The table covers 9 films that contain lutetium. For each one it lists the surface energy, work function, mean nearest-neighbour distance and band gap, as calculated in VASP with r2SCAN.

| crystal | crystal structure | film | surface energy (J/m²) | work function (eV) | mean nearest-neighbour distance (Å) | band gap (eV) |
|---|---|---|---|---|---|---|
| LuBi(001) | rock salt | 15.3 Å | 0.5 | 3.97 | 3.059 | 0.000 |
| LuAu(110) | CsCl type | 12.3 Å | 1.2 | 3.62 | 2.970 | 0.000 |
| Lu2Pd2Pb(100) | P4/mbm | 3.8 Å | 1.3 | 3.71 | 2.830 | 0.000 |
| Lu2InPd2(100) | P4/mbm | 11.4 Å | 1.4 | 3.35 | 2.821 | 0.000 |
| LuAl3(0001) | P6_3/mmc | 4.6 Å | 1.3 | 3.57 | 2.724 | 0.000 |
| LuGa3(111) | Cu3Au type | 4.8 Å | 1.0 | 3.52 | 2.671 | 0.000 |
| LuCoCuP2(100) | I-4m2 | 5.6 Å | 1.6 | 4.33 | 2.343 | 0.000 |
| LuB2(11-20) | P6/mmm | 8.0 Å | 2.6 | 3.44 | 2.025 | 0.000 |
| LuNi2B2C(100) | I4/mmm | 6.9 Å | 2.5 | 4.28 | 1.817 | 0.000 |

If we sort the table by surface energy, LuB2(11-20) comes out on top with 2.6 J/m² and LuBi(001) at the bottom with 0.5 J/m². As a rule, the crystals with a higher surface energy have a smaller mean nearest-neighbour distance, though the rule is not strict. The tendency does not hold everywhere. Take Lu2Pd2Pb(100) and LuGa3(111): Lu2Pd2Pb(100) has the higher surface energy, 1.3 J/m² against 1.0 J/m², but its mean nearest-neighbour distance of 2.830 Å is larger than the 2.671 Å of LuGa3(111).